Each of the 9 films with (111) faces below appears with its mean nearest-neighbour distance and surface energy. The values come from calculations with SevenNet-l3i5 in SevenNet 0.13.0.

```
crystal     crystal structure    film  mean nearest-neighbour distance (Å)  surface energy (J/m²)
Co(111)                   fcc   6.1 Å                                2.480                   2.14
AlNi3(111)         Cu3Au type   6.1 Å                                2.485                   1.96
Ni3Ge(111)         Cu3Au type  10.2 Å                                2.492                   1.48
Ni3Pt(111)         Cu3Au type   6.3 Å                                2.546                   1.98
Rh(111)                   fcc   4.4 Å                                2.702                   1.68
CdPt3(111)         Cu3Au type   9.2 Å                                2.815                   1.28
Mg2Sn(111)       antifluorite   3.9 Å                                2.876                   0.43
Au(111)                   fcc   7.1 Å                                2.949                   0.75
Sr3Ca(111)         Cu3Au type   3.4 Å                                4.169                   0.24
```

The table shows a tendency for the surface energy to decrease as the mean nearest-neighbour distance increases. Compare Ni3Pt(111) with AlNi3(111): the mean nearest-neighbour distance of Ni3Pt(111), 2.546 Å, exceeds that of AlNi3(111), 2.485 Å, yet the surface energy of Ni3Pt(111), 1.98 J/m², is higher than the 1.96 J/m² of AlNi3(111). The mean nearest-neighbour distance ranges from 2.480 Å for Co(111) to 4.169 Å for Sr3Ca(111).